Calculated band gaps for crystals of space group Fm-3m

Logged here are 8 crystals of space group Fm-3m with their band gaps, computed at the HSE06@PBE level using GPAW. The crystal structures had been relaxed beforehand with PBE. No calculation was needed for the mean atomic mass, which is fixed by the formula.

<table>
<tr><th>crystal</th><th>band gap (eV)</th><th>mean atomic mass (u)</th></tr>
<tr><td>NaYZr2O6</td><td>4.34</td><td>39.0</td></tr>
<tr><td>Rb2GeF6</td><td>8.24</td><td>39.7</td></tr>
<tr><td>K6CdCl8</td><td>5.37</td><td>42.0</td></tr>
<tr><td>K2PtCl6</td><td>3.18</td><td>54.0</td></tr>
<tr><td>Rb2PtCl6</td><td>3.31</td><td>64.3</td></tr>
<tr><td>Cs2PtCl6</td><td>3.44</td><td>74.8</td></tr>
<tr><td>Cs2TlBiF6</td><td>4.11</td><td>79.3</td></tr>
<tr><td>Rb2TeBr6</td><td>2.69</td><td>86.4</td></tr>
</table>

Band gap runs from 2.69 eV for Rb2TeBr6 up to 8.24 eV for Rb2GeF6. Where the band gap is larger, the mean atomic mass is mostly lower, though not in every case.

It does not hold for Cs2TlBiF6 against K2PtCl6: band gap 4.11 eV against 3.18 eV, but mean atomic mass 79.3 u against 54.0 u, so the mean atomic mass of Cs2TlBiF6 is higher. The 3 crystals that contain platinum have a mean band gap of 3.31 eV, against 4.95 eV for the others. With just one element replaced by the next in its group, the band gap goes up step by step: K2PtCl6 3.18 eV, Rb2PtCl6 3.31 eV, Cs2PtCl6 3.44 eV.